# Table of formation energy, effective electron mass, minimum direct gap and effective hole mass for crystals of four elements

Listed below are 10 crystals of four elements with their formation energy, effective electron mass, minimum direct gap and effective hole mass, as obtained from PBE calculations in Quantum ESPRESSO.

```
crystal	structure	formation energy (eV/atom)	electron mass (mₑ)	minimum direct gap (eV)	hole mass (mₑ)
LaYSc2O6	P-3m1	-3.489	0.980	3.248	1.6
Zr2HfSiO8	I-4m2	-3.133	1.257	4.395	7.3
CaLi2Si2O6	R-3	-2.452	0.516	3.617	3.8
Mg2Zn5CdS8	R3m	-0.930	0.183	1.696	0.6
Zn2Cd2SeS3	P3m1	-0.680	0.121	1.067	0.3
SrHgPbSe3	P-6	-0.535	0.483	0.887	0.7
AlGa2P2N	Imm2	-0.426	0.103	0.371	0.2
GePb2SeS2	P3m1	-0.425	0.202	0.502	0.2
Al2In3As2P3	R3m	-0.333	0.059	0.495	0.2
Al2In4As3P3	P3m1	-0.304	0.047	0.405	0.1
```

AlGa2P2N has the smallest minimum direct gap in the table, at 0.371 eV. The largest minimum direct gap, 4.395 eV, is found for Zr2HfSiO8. A larger effective hole mass mostly goes with a larger minimum direct gap in this set. Against the trend, SrHgPbSe3, although its effective hole mass (0.7 mₑ) is larger than that of Mg2Zn5CdS8 (0.6 mₑ), has a minimum direct gap of 0.887 eV, which is smaller than the 1.696 eV of Mg2Zn5CdS8. Mean minimum direct gap: 3.753 eV for the 3 crystals that contain oxygen, 0.775 eV for the rest.